**The electron affinity, minimum direct gap and ionisation energy of films with (010) faces**

For 9 films with (010) faces, we collect here the electron affinity, minimum direct gap and ionisation energy as calculated with HSE06@PBE using GPAW. We used crystal structures relaxed earlier with PBEsol.

```
crystal        crystal structure              film  electron affinity (eV)  minimum direct gap (eV)  ionisation energy (eV)
SnSiO4(010)                 Cmmm            16.1 Å                    5.22                      3.3                    8.44
AlIn2As3(010)               Imm2            18.9 Å                    3.88                      1.4                    5.29
Nb2O5(010)                  Pmmn            12.9 Å                    3.87                      4.2                    6.96
Si3Ge(010)                  Imm2  12.8 Å, H-capped                    3.59                      1.3                    4.74
Al2GaN3(010)                Imm2             4.7 Å                    3.52                      3.3                    6.24
TaInO4(010)                 P2/c            17.4 Å                    3.41                      4.9                    8.26
SiGe(010)                   C2/c  11.8 Å, H-capped                    3.26                      1.6                    4.81
YTlBr4(010)                 Cmmm            20.9 Å                    2.99                      4.3                    7.05
ZrHfO4(010)                   Pc            15.1 Å                    2.92                      5.4                    8.23
```

Among these crystals, ZrHfO4(010) has the largest minimum direct gap at 5.4 eV, while Si3Ge(010) has the smallest at 1.3 eV. There is a general trend for the minimum direct gap to be larger where the ionisation energy is higher. Still, there are departures from the trend, such as SnSiO4(010) and YTlBr4(010). Here SnSiO4(010) has the higher ionisation energy, at 8.44 eV against 7.05 eV, while its minimum direct gap is smaller, at 3.3 eV against 4.3 eV.